Calculated shear modulus and minimum optical phonon frequency of crystals that contain antimony

For 8 crystals that contain antimony, the shear modulus and minimum optical phonon frequency were calculated with PET-OMAD-S. The calculations were run in UPET 0.3.1, and the results are collected in the table below.

```
crystal,structure,shear modulus (GPa),min. optical phonon at Γ (cm⁻¹)
TlSbTe2,R-3m,18,53
GaIn2SbAs2,I-4m2,23,40
Ga4BiSb3,Amm2,23,30
Ga5InSb2As4,Pm,30,34
Al3Sb2P,Imm2,31,63
Ga4SbAs3,P3m1,33,39
Al5SbAs3P,Cm,35,62
Nb2SbAsO10,Pm,47,24
```

The minimum optical phonon frequency ranges from 24 cm⁻¹ for Nb2SbAsO10 to 63 cm⁻¹ for Al3Sb2P. There is no discernible relation between the minimum optical phonon frequency and the shear modulus in these data. Averaged over the 4 crystals that contain gallium, the minimum optical phonon frequency is 36 cm⁻¹. The remaining crystals average 50 cm⁻¹.